**Table of net spin moments per atom for crystals of three elements**

The net spin moments per atom of 11 crystals of three elements are tabulated below. I obtained them from calculations with PW91, carried out in FLEUR. Structural relaxation was done separately, with PBE, before the calculations reported here. Unlike the calculated columns, the mean atomic mass needs nothing beyond the formula.

| crystal | structure | mean atomic mass (u) | net moment per atom (μB) |
|---|---|---|---|
| Fe4PdRu | Cmmm | 71.8 | 1.9 |
| ZrFeP | P-62m | 59.3 | 0.4 |
| SrCo2P2 | I4/mmm | 53.5 | 0.2 |
| MnCdTe2 | Pmmm | 105.6 | 0.0 |
| Fe5CuSe6 | R-3 | 68.0 | 0.8 |
| EuFe2As2 | I4/mmm | 82.7 | 1.4 |
| TiAl3Co4 | Im-3m | 45.6 | 0.1 |
| Co2CuAg | P3m1 | 72.3 | 0.8 |
| Co3Rh2Ru | P3m1 | 80.6 | 0.8 |
| SrCo2As2 | I4/mmm | 71.1 | 0.2 |
| Mn5CuSe6 | R-3 | 67.7 | 1.7 |

- I see no clear relation between mean atomic mass and net spin moment per atom in this table.
- I compared Fe5CuSe6 and Mn5CuSe6: the mean atomic mass is 68.0 u for Fe5CuSe6 and 67.7 u for Mn5CuSe6, nearly equal, while the net spin moment per atom is 0.8 μB for Fe5CuSe6 and 1.7 μB for Mn5CuSe6.
- No crystal in the table exceeds Fe4PdRu in net spin moment per atom (1.9 μB), and none falls below MnCdTe2 (0.0 μB).
- Averaged over the 5 crystals that contain cobalt, the net spin moment per atom is 0.4 μB, against 1.0 μB for the rest.